Substitution energy, change in volume per atom and distance to the site's neighbours of point defects in crystals that contain mercury: calculated values

The substitution energy, change in volume per atom and distance to the site's neighbours of 9 point defects in crystals that contain mercury are given below. These values come from calculations with PBEsol in GPAW.

| crystal | crystal structure | defect | substitution energy (eV) | change in volume (%) | mean distance to neighbours (Å) |
|---|---|---|---|---|---|
| CdHgSeS | R3m | In-doped, −1.5% biaxial strain in the (0001) plane, cell of 28 atoms | -0.4 | 0.406 | 2.528 |
| CdHgTeS | R3m | As-doped, cell of 28 atoms | 1.1 | -1.839 | 2.555 |
| Hg4Te3S | P-43m | As-doped, cell of 32 atoms | 0.8 | -1.623 | 2.573 |
| HgZnTe2 | P3m1 | Sb-doped, cell of 36 atoms | 1.0 | -0.577 | 2.611 |
| ZnCd2HgSe3S | Pm | Sb-doped, cell of 32 atoms | 1.8 | 0.779 | 2.682 |
| Zn4HgTe5 | I-4 | Cd-doped, cell of 40 atoms | -0.4 | -0.067 | 2.788 |
| Cd3Hg2Te3Se2 | R3m | Bi-doped, cell of 30 atoms | 1.8 | 0.263 | 2.804 |
| Cd2Hg2Te3Se | P3m1 | I-doped, cell of 32 atoms | -0.1 | 2.673 | 3.099 |
| ZrHg3 | Cu3Au type | Sn-doped, cell of 32 atoms | 1.1 | 1.473 | 3.175 |

Next we compare the distance to the site's neighbours with the change in volume per atom. Crystals with a larger distance to the site's neighbours mostly have a larger change in volume per atom as well. An example against the trend is Sb-doped HgZnTe2 compared with In-doped CdHgSeS. With 2.611 Å against 2.528 Å, Sb-doped HgZnTe2 has the larger distance to the site's neighbours. Its change in volume per atom, however, is smaller: -0.577 % against 0.406 %. Of all the crystals, I-doped Cd2Hg2Te3Se has the largest change in volume per atom, with 2.673 %. At the other end stands As-doped CdHgTeS, with -1.839 %. Two conventions apply. The defects are neutral. Their energies are for atoms exchanged with the pure elements.